Calculations with HSE03 in VASP yield the minimum direct gaps of 12 crystals of space group P3m1, which the table collects. The crystal structures had been relaxed beforehand with PBE. The column of mean atomic mass follows from the chemical formula and was not calculated.

\begin{tabular}{lrr}
\hline
crystal & minimum direct gap (eV) & mean atomic mass (u) \\
\hline
CdPbTe2 & 1.8 & 143.70 \\
CdPbSe2 & 2.1 & 119.39 \\
NaAu2Br2Cl & 0.8 & 102.03 \\
MgCdTe2 & 1.9 & 97.98 \\
CdPbS2 & 2.5 & 95.93 \\
ScCuTe2 & 1.4 & 90.93 \\
Cd6TeSe2S3 & 0.5 & 88.02 \\
LaLuO3 & 5.7 & 72.38 \\
Al3Sb2As & 0.7 & 66.56 \\
LaAlO3 & 3.7 & 42.78 \\
Mg2SeS & 3.5 & 39.91 \\
Ti2Si3C5 & 1.7 & 24.00 \\
\hline
\end{tabular}

With 5.7 eV, LaLuO3 has the largest minimum direct gap of all, while the minimum direct gap of Cd6TeSe2S3, 0.5 eV, is the smallest in the table. The table shows no clear relation between minimum direct gap and mean atomic mass. One element changing down its group gives the series CdPbS2 2.5 eV, CdPbSe2 2.1 eV, CdPbTe2 1.8 eV, and in it the minimum direct gap falls without interruption.